**Electron affinity and band gap in films with (11-20) faces**

Calculations with PBE+D3 in GPAW 26.7.0 give the electron affinity and band gap of the 13 films with (11-20) faces shown in the table. Structural relaxation preceded the calculations and was done with PBE.

```
crystal,crystal structure,film,electron affinity (eV),band gap (eV)
Sr2IBrCl2(11-20),R3m,9.6 Å,2.837,3.8
ZnS(11-20),wurtzite,7.7 Å,3.605,2.7
ZnCdTe2(11-20),P3m1,4.5 Å,2.937,2.6
LiCuCl2(11-20),P3m1,7.8 Å,2.911,2.4
GaInAsP(11-20),P3m1,4.1 Å,3.654,1.9
Zn2TeSe(11-20),P3m1,8.4 Å,3.699,1.9
CuAgCl2(11-20),P3m1,7.9 Å,4.090,1.4
Mg2AsI(11-20),R3m,11.2 Å,3.774,1.2
CdHgTeSe(11-20),P3m1,11.4 Å,4.384,0.9
Ga2PN(11-20),–,"8 Å, N at the surface",4.306,0.8
Ga2InSbAs2(11-20),P3m1,6.4 Å,4.478,0.4
GaInAsN(11-20),P3m1,7.4 Å,4.392,0.3
GePb3C2(11-20),P3m1,6.0 Å,3.367,0.2
```

Among these crystals the band gap is largest for Sr2IBrCl2(11-20) (3.8 eV) and smallest for GePb3C2(11-20) (0.2 eV). In most cases the band gap is smaller where the electron affinity is larger. The tendency does not hold for CuAgCl2(11-20) and GePb3C2(11-20): the electron affinity of CuAgCl2(11-20) is larger (4.090 eV against 3.367 eV), while its band gap is larger (1.4 eV against 0.2 eV).